### Crystals that contain lanthanum: calculated densities of states near the Fermi level

For 6 crystals that contain lanthanum, the densities of states near the Fermi level given in the table were obtained from r2SCAN+SOC calculations performed with the unnamed code. Structural relaxation preceded these calculations and was done with PBE. The mean atomic mass given in the table follows from the composition alone and does not depend on the calculations.

| crystal | structure | DOS within 0.2 eV of the Fermi level (states/eV per atom) | mean atomic mass (u) |
|---|---|---|---|
| LaGaGe | I-4m2 | 0.35 | 93.75 |
| LaGeSn | I-4m2 | 0.41 | 110.08 |
| LaGeAs | I-4m2 | 0.46 | 95.49 |
| LaSiGe | I-4m2 | 0.41 | 79.88 |
| LaInPt | P-62m | 0.68 | 149.60 |
| LaAl3Ag | I4mm | 0.26 | 65.55 |

The highest density of states near the Fermi level in the table is found for LaInPt, at 0.68 states/eV per atom, and the lowest for LaAl3Ag, at 0.26 states/eV per atom. Across the table, the density of states near the Fermi level generally follows the mean atomic mass: where the mean atomic mass is higher, the density of states near the Fermi level is usually higher too. Not all pairs follow the trend. For LaGaGe, the mean atomic mass is higher than for LaSiGe (93.75 u against 79.88 u), while the density of states near the Fermi level of LaGaGe (0.35 states/eV per atom) is lower than that of LaSiGe (0.41 states/eV per atom).